# Crystals that contain barium: density, maximum zone-centre phonon frequency without LO shift and minimum optical phonon frequency

Listed here are 7 crystals that contain barium with their density, maximum zone-centre phonon frequency without LO shift and minimum optical phonon frequency. I obtained every value from PET-MAD-S 1.6 calculations run in UPET.

```
crystal                    density (g/cm³)  max. phonon at Γ, no LO shift (cm⁻¹)  min. optical phonon at Γ (cm⁻¹)
Ba2CdSe2F2 (P-4m2)                     5.5                                   285                             61.0
BaSrO2 (R-3m)                          5.6                                   417                             78.4
BaCu2S2 (I4/mmm)                       5.7                                   296                             75.2
BaZrSb6 (C2/m)                         6.2                                   185                            −61.7
Ba3Zr3In2N2 (P-4m2)                    6.3                                   598                           −318.6
BaSnN3 (cubic perovskite)              6.5                                   654                            126.9
BaW2PbO8 (I-4)                         7.3                                   929                             37.4
```

I find the largest value of density for BaW2PbO8, 7.3 g/cm³, and the smallest for Ba2CdSe2F2, 5.5 g/cm³. Crystals with a higher density mostly have a higher maximum zone-centre phonon frequency without LO shift as well. BaZrSb6 goes against this. Its density is higher than that of BaSrO2 (6.2 g/cm³ against 5.6 g/cm³), yet its maximum zone-centre phonon frequency without LO shift is lower (185 cm⁻¹ against 417 cm⁻¹). Where the table gives a negative phonon frequency, the frequency is imaginary. In that case I regard the structure as unstable in this form. I cannot tell from these calculations whether every crystal listed can be made, and some are known only on paper.